### Electron affinity, band gap and ionisation energy of films that contain zinc

Below, 6 films that contain zinc with their electron affinity, band gap and ionisation energy, each value calculated at the sX-LDA level in VASP 6.6.1. Structures were not relaxed at this level but taken from a PBEsol relaxation.

| crystal | crystal structure | film | electron affinity (eV) | band gap (eV) | ionisation energy (eV) |
|---|---|---|---|---|---|
| ZnBe3Cd2Te3Se3(10-10) | P31m | 6.1 Å | 3.6 | 2.64 | 6.2 |
| Zn7Al7P5S7N2(11-20) | – | 13 Å, N at the surface | 3.6 | 2.31 | 5.9 |
| Zn7Al7Sb2P5S7(11-20) | – | 13 Å, Sb at the surface | 4.1 | 1.88 | 6.0 |
| ZnAlPS(11-20) | – | 13 Å, P at the surface | 4.2 | 2.17 | 6.3 |
| Zn7Al7As2P5S7(11-20) | – | 13 Å, As at the surface | 4.2 | 2.15 | 6.3 |
| ZnSnF6(10-10) | R-3 | 6.0 Å | 6.2 | 4.74 | 11.0 |

In most cases, the crystal with the higher ionisation energy also has the larger electron affinity. ZnBe3Cd2Te3Se3(10-10) goes against this: its ionisation energy is higher than that of Zn7Al7Sb2P5S7(11-20) (6.2 eV against 6.0 eV), yet its electron affinity is smaller (3.6 eV against 4.1 eV). The highest ionisation energy in the table belongs to ZnSnF6(10-10) (11.0 eV), the lowest to Zn7Al7P5S7N2(11-20) (5.9 eV).